### Computed formation energies of crystals that contain zinc

The table holds calculated formation energies. It covers 13 crystals that contain zinc. The method is PBE, and the program is Quantum ESPRESSO. The mean atomic mass is not a result of the calculations. It follows from the formula.

| crystal | mean atomic mass (u) | formation energy (eV/atom) |
|---|---|---|
| MnZn2Te3 (Imm2) | 94.75 | -0.3496 |
| ZnHgS2 (R3m) | 82.52 | -0.4350 |
| Zn3Te2S (Cm) | 80.57 | -0.5266 |
| ZnGaAgAs2 (P2/m) | 78.56 | 0.1137 |
| ZnFeNiSn (P4mm) | 74.66 | 0.0924 |
| NbZn2 (cubic Laves) | 74.56 | -0.1521 |
| LaZn2AlAs (P4/nmm) | 74.31 | -0.4610 |
| MgZn4Se4S (R3m) | 63.38 | -0.8177 |
| Zn2AlNi3 (P4/mmm) | 55.64 | -0.3739 |
| MnZn4S5 (P3m1) | 47.68 | -0.7575 |
| Zn5Cd2O7 (R3m) | 47.41 | -1.2511 |
| Mg3Zn2CdO6 (P3m1) | 34.34 | -1.9295 |
| Mg5ZnO6 (P31m) | 23.57 | -2.4259 |

A higher mean atomic mass tends to go with a higher formation energy. MnZn2Te3 and ZnGaAgAs2 run against this tendency. The mean atomic mass of MnZn2Te3 is higher, at 94.75 u against 78.56 u. Yet its formation energy is lower, at -0.3496 eV/atom against 0.1137 eV/atom. ZnHgS2 and ZnFeNiSn likewise break the pattern. The mean atomic mass is higher for ZnHgS2 (82.52 u) than for ZnFeNiSn (74.66 u). The formation energy of ZnHgS2 (-0.4350 eV/atom) is still lower than that of ZnFeNiSn (0.0924 eV/atom). The formation energy ranges from -2.4259 eV/atom for Mg5ZnO6 to 0.1137 eV/atom for ZnGaAgAs2. The mean formation energy is -1.8688 eV/atom for the 3 crystals that contain oxygen. For the remaining crystals it is -0.3667 eV/atom.